Computed substitution energy and maximum gap near the Fermi level, copper-doped crystals

This table holds substitution energy and maximum gap near the Fermi level of 10 copper-doped crystals, each computed with PBEsol using VASP.

| crystal | crystal structure | defect | substitution energy (eV) | max. gap near the Fermi level (eV) |
|---|---|---|---|---|
| Na3AgO | Pm-3m | Cu-doped, cell of 35 atoms | 0.79 | 0.3 |
| Zn2CdSe3 | P3m1 | Cu-doped, cell of 24 atoms | 1.50 | 0.7 |
| ZnCdSeS | P3m1 | Cu-doped, cell of 36 atoms | 1.52 | 0.5 |
| Mg2Zn4Se3S3 | P3m1 | Cu-doped, cell of 36 atoms | 1.78 | 1.4 |
| MgZn2S3 | R3m | Cu-doped, cell of 24 atoms | 1.79 | 2.0 |
| ZnO | zinc blende | Cu-doped, cell of 32 atoms | 2.66 | 0.3 |
| MgZn2O3 | R3 | Cu-doped, cell of 24 atoms | 2.70 | 0.8 |
| Cs2Mg2I3Br3 | P-6m2 | Cu-doped, cell of 30 atoms | 3.51 | 2.8 |
| TiO2 | I4_1/amd | Cu-doped, cell of 54 atoms | 10.12 | 1.5 |
| ZrHfO4 | P-4m2 | Cu-doped, cell of 24 atoms | 11.57 | 3.3 |

The substitution energy ranges from 0.79 eV for Cu-doped Na3AgO to 11.57 eV for Cu-doped ZrHfO4. The maximum gap near the Fermi level and the substitution energy tend to rise together, with some exceptions. The comparison between Cu-doped Zn2CdSe3 and Cu-doped ZnO breaks the pattern. The maximum gap near the Fermi level is 0.7 eV for Cu-doped Zn2CdSe3 and 0.3 eV for Cu-doped ZnO, but the substitution energy of Cu-doped Zn2CdSe3, 1.50 eV, is lower than the 2.66 eV found for Cu-doped ZnO. Cu-doped MgZn2S3 against Cu-doped MgZn2O3 breaks the tendency too. The maximum gap near the Fermi level of Cu-doped MgZn2S3 is larger (2.0 eV vs. 0.8 eV), but its substitution energy, 1.79 eV, is lower than the 2.70 eV of Cu-doped MgZn2O3. The mean substitution energy is 1.99 eV among the 6 crystals that contain zinc and 6.50 eV among the rest. Neutral defects only, with the pure elements as the source and sink of atoms.